Using UPET, the distance to the site's neighbours, substitution energy and change in volume per atom of the 8 point defects in crystals that contain cobalt collected in this table were computed with PET-MAD-S 1.6.

```
crystal    crystal structure                      defect  mean distance to neighbours (Å)  substitution energy (eV)  change in volume (%)
ScCo3B2               P6/mmm  Hf-doped, cell of 36 atoms                           2.8378                      -0.2                  0.11
CaAl9CoAu              P-6m2  Si-doped, cell of 24 atoms                           2.7432                       0.6                 -0.87
Hf4Co7Ge6              Im-3m  Ti-doped, cell of 34 atoms                           2.7337                       0.3                 -0.89
Nb4CoP                P4/mcc  As-doped, cell of 24 atoms                           2.6720                       0.9                  1.14
CoGe                   P2_13  As-doped, cell of 32 atoms                           2.6319                       0.4                  0.34
CoSi                   P2_13  Sn-doped, cell of 32 atoms                           2.6189                       2.6                  3.13
ZrCo2Si2              I4/mmm  Sb-doped, cell of 25 atoms                           2.4376                       2.1                  3.20
CoSi2               fluorite  Ge-doped, cell of 24 atoms                           2.3319                       0.7                  0.96
```

Among these crystals, Hf-doped ScCo3B2 has the largest distance to the site's neighbours, 2.8378 Å, and Ge-doped CoSi2 the smallest distance to the site's neighbours, 2.3319 Å. Moving to entries with a larger distance to the site's neighbours, one usually finds that the change in volume per atom is smaller. This does not hold for Hf-doped ScCo3B2 compared with Ti-doped Hf4Co7Ge6. With a larger distance to the site's neighbours, 2.8378 Å versus 2.7337 Å, Hf-doped ScCo3B2 nonetheless has a larger change in volume per atom, 0.11 % versus -0.89 %. Averaged over the 3 entries that contain silicon, the distance to the site's neighbours is 2.4628 Å, whereas the remaining crystals average 2.7237 Å. Close agreement in distance to the site's neighbours between As-doped CoGe (2.6319 Å) and Sn-doped CoSi (2.6189 Å) is not matched by their change in volume per atom, which is 0.34 % and 3.13 %.

The defects are neutral, and their energies refer to atoms exchanged with the pure elements.